For 10 crystals with the cubic Laves structure, the mean nearest-neighbour distance, density and density of states near the Fermi level were calculated with AM05 in SIESTA 5.4.2. The results are given below.

| crystal | mean nearest-neighbour distance (Å) | density (g/cm³) | DOS within 0.2 eV of the Fermi level (states/eV per atom) |
|---|---|---|---|
| FeNi2 | 2.4081 | 8.614 | 1.3 |
| ScNi2 | 2.5422 | 6.861 | 0.7 |
| ZrCo2 | 2.5451 | 8.806 | 1.2 |
| TaV2 | 2.6408 | 10.663 | 1.5 |
| ZrV2 | 2.7199 | 6.664 | 1.9 |
| CaPd2 | 2.8395 | 7.670 | 0.5 |
| CaPt2 | 2.8422 | 13.012 | 0.7 |
| SrPd2 | 2.9020 | 8.537 | 0.4 |
| CaGa2 | 2.9313 | 4.949 | 0.5 |
| CaAl2 | 2.9646 | 2.506 | 0.5 |

Across the table, CaAl2 is at the top end of the mean nearest-neighbour distance range with 2.9646 Å, and FeNi2 is at the bottom end with 2.4081 Å. Ranked by density of states near the Fermi level, the crystals largely fall in the reverse order in mean nearest-neighbour distance, but the match is not exact. The tendency does not hold for ZrV2 and ScNi2. Although ZrV2 has a higher density of states near the Fermi level (1.9 states/eV per atom against 0.7 states/eV per atom), its mean nearest-neighbour distance is larger (2.7199 Å against 2.5422 Å).